**Table of gap between filled and empty levels, change in volume per atom and substitution energy for point defects in crystals that contain barium**

For 7 point defects in crystals that contain barium, gap between filled and empty levels, change in volume per atom and substitution energy were calculated with PBEsol using the unnamed plane-wave code. The results are given below.

| crystal | crystal structure | defect | gap between filled and empty levels (eV) | change in volume (%) | substitution energy (eV) |
|---|---|---|---|---|---|
| BaZnSO | Cmcm | La-doped, cell of 32 atoms | 0.00 | -1.47 | 0.564 |
| BaTiO3 | Pmm2 | F-doped, +0.8% biaxial strain in the (100) plane, cell of 40 atoms | 0.00 | 0.85 | -0.521 |
| BaCaTi2O6 | Amm2 | Sr-doped, cell of 40 atoms | 2.15 | -2.20 | -0.210 |
| BaHfN2 | P4/nmm | Ti-doped, cell of 32 atoms | 1.00 | -1.42 | 0.239 |
| BaMgF4 | Cmc2_1 | Cu-doped, cell of 24 atoms | 0.62 | -0.44 | 6.226 |
| BaAu2SnS4 | C222_1 | Bi-doped, cell of 32 atoms | 0.00 | 0.10 | 1.134 |
| BaIn2O4 | P2_1/m | Ga-doped, cell of 28 atoms | 2.19 | -1.93 | -0.268 |

Change in volume per atom and gap between filled and empty levels tend to move in opposite directions in this table. Cu-doped BaMgF4 and La-doped BaZnSO deviate from this tendency. Cu-doped BaMgF4 has the larger change in volume per atom of the two (-0.44 % against -1.47 %), yet its gap between filled and empty levels is larger than that of La-doped BaZnSO (0.62 eV against 0.00 eV).